This table contains 9 crystals of four elements together with their formation energy, transverse speed of sound, Young's modulus and Poisson's ratio. None of the values were taken from elsewhere, since I calculated all of them with SevenNet-0 in SevenNet 0.13.0.

| crystal | formation energy (eV/atom) | transverse speed of sound (km/s) | Young's modulus (GPa) | Poisson's ratio |
|---|---|---|---|---|
| Ti4Ga2FeCo5 (Amm2) | −0.45 | 2.4 | 120.42 | 0.383 |
| Al6NiCuPt2 (P3m1) | −0.73 | 2.2 | 93.58 | 0.383 |
| Fe3Co4Ni4Pt (Pmm2) | −0.05 | 2.2 | 136.75 | 0.360 |
| NiPdPtRu (Pmmm) | 0.13 | 2.3 | 189.85 | 0.358 |
| Zn2GaNO2 (Cmc2_1) | −1.15 | 3.0 | 134.79 | 0.339 |
| AlGa3In2As6 (P3m1) | −0.31 | 2.0 | 54.49 | 0.320 |
| KNaBi2O6 (R3) | −1.21 | 1.9 | 57.15 | 0.306 |
| HfSiSn2O8 (Immm) | −2.31 | 3.6 | 227.98 | 0.304 |
| LaAl2BiO6 (P4/mmm) | −2.69 | 3.8 | 274.30 | 0.269 |

I found the highest formation energy for NiPdPtRu, at 0.13 eV/atom, while the lowest belongs to LaAl2BiO6, at −2.69 eV/atom. Crystals with a higher formation energy mostly have a higher Poisson's ratio as well, though this is a tendency and not a strict rule. I noticed at least one case that does not fit. With 0.13 eV/atom, the formation energy of NiPdPtRu is higher than the −0.45 eV/atom of Ti4Ga2FeCo5, but the Poisson's ratio of NiPdPtRu is lower, at 0.358 against 0.383. AlGa3In2As6 is another exception: its formation energy is higher than that of Al6NiCuPt2 (−0.31 eV/atom against −0.73 eV/atom), but its Poisson's ratio is lower (0.320 against 0.383). The mean formation energy is −1.84 eV/atom among the 4 crystals that contain oxygen and −0.28 eV/atom among those that do not.